## Results for point defects in crystals that contain oxygen: change in volume per atom and gap between filled and empty levels

Listed are 9 point defects in crystals that contain oxygen with their change in volume per atom and gap between filled and empty levels, as calculated by r2SCAN+rVV10 in VASP.

| crystal | crystal structure | defect | change in volume (%) | gap between filled and empty levels (eV) |
|---|---|---|---|---|
| PbO | P4/nmm | In-doped, cell of 32 atoms | −0.885 | 0.89 |
| Ba2ZrHfO6 | Fm-3m | 25% V | −1.929 | 0.76 |
| Mg3Zn5O8 | Pm | F-doped, cell of 32 atoms | 1.985 | 0.00 |
| CaO2 | C2/c | 25% Y | 1.606 | 0.00 |
| MoO3 | Pnma | 8.33% Ge | 4.378 | 0.00 |
| La2SiO5 | P2_1/c | Sb-doped, cell of 32 atoms | 3.205 | 1.06 |
| HgO | P3_221 | 16.7% Co | −6.702 | 0.00 |
| Ba2TaAlO6 | P4/mmm | Pb-doped, cell of 40 atoms | 7.191 | 0.17 |
| SrZrO3 | Pnma | 25% Na | −0.659 | 0.00 |

The change in volume per atom and the gap between filled and empty levels do not appear to be related in any clear way here.